**Degree of spin polarisation near the Fermi level and density for crystals that contain silver**

Calculated degree of spin polarisation near the Fermi level and density for 7 crystals that contain silver are given in the table. The calculations used PBE as implemented in VASP.

```
crystal,degree of spin polarisation (%),density (g/cm³)
CaYCuAgO5 (P4mm),3.0,5.18
Gd2AgGe2 (P4/mbm),15.7,8.37
CoAg2Sn (Pm),58.7,9.39
AlCoAgRu (F-43m),63.2,8.67
Co4AgRh (P-6),68.5,9.71
CoAg2Au (Pmm2),72.3,12.03
Co2AgSn (F-43m),72.4,9.40
```

At the upper end of the density values is CoAg2Au with 12.03 g/cm³. At the lower end is CaYCuAgO5 with 5.18 g/cm³. As a rule, though not without exceptions, a higher density goes together with a higher degree of spin polarisation near the Fermi level in this table. This does not hold for CoAg2Sn and AlCoAgRu. Although the density of CoAg2Sn is higher (9.39 g/cm³ compared with 8.67 g/cm³), its degree of spin polarisation near the Fermi level is lower (58.7 % compared with 63.2 %).